Below are 10 films that contain bismuth with their band gap and surface energy, each calculated in VASP 6.6.1 using PBE.

| crystal | crystal structure | film | band gap (eV) | surface energy (J/m²) |
|---|---|---|---|---|
| Li3YBi2(10-10) | P-3m1 | 4.0 Å | 0.000 | 0.792 |
| La2BiO2(100) | I4/mmm | 4.1 Å | 0.000 | 0.664 |
| CaAg4Bi2(10-10) | R-3m | 4.2 Å | 0.000 | 0.585 |
| InBi(100) | P4/nmm | 9.9 Å | 0.000 | 0.365 |
| GaInBi2(11-20) | R-3m | 6.4 Å | 0.000 | 0.318 |
| Ba4BiSb(100) | I4mm | 5.3 Å | 0.000 | 0.279 |
| Na6BiSb(11-20) | P-6m2 | 5.4 Å | 0.400 | 0.266 |
| GaIn4Bi3As2(100) | I-4m2 | 9.2 Å | 0.000 | 0.266 |
| RbBiO2(001) | C2/c | 7.6 Å | 2.072 | 0.258 |
| ZnBi(010) | Pbca | 8.1 Å | 0.260 | 0.113 |

The surface energy is highest for Li3YBi2(10-10), at 0.792 J/m², and lowest for ZnBi(010), at 0.113 J/m². Sorting by band gap roughly reverses the order by surface energy: the larger the band gap, the lower the surface energy, on the whole. Compare Na6BiSb(11-20) with ZnBi(010): the band gap of Na6BiSb(11-20) is larger at 0.400 eV (against 0.260 eV), but its surface energy of 0.266 J/m² is higher than the 0.113 J/m² of ZnBi(010).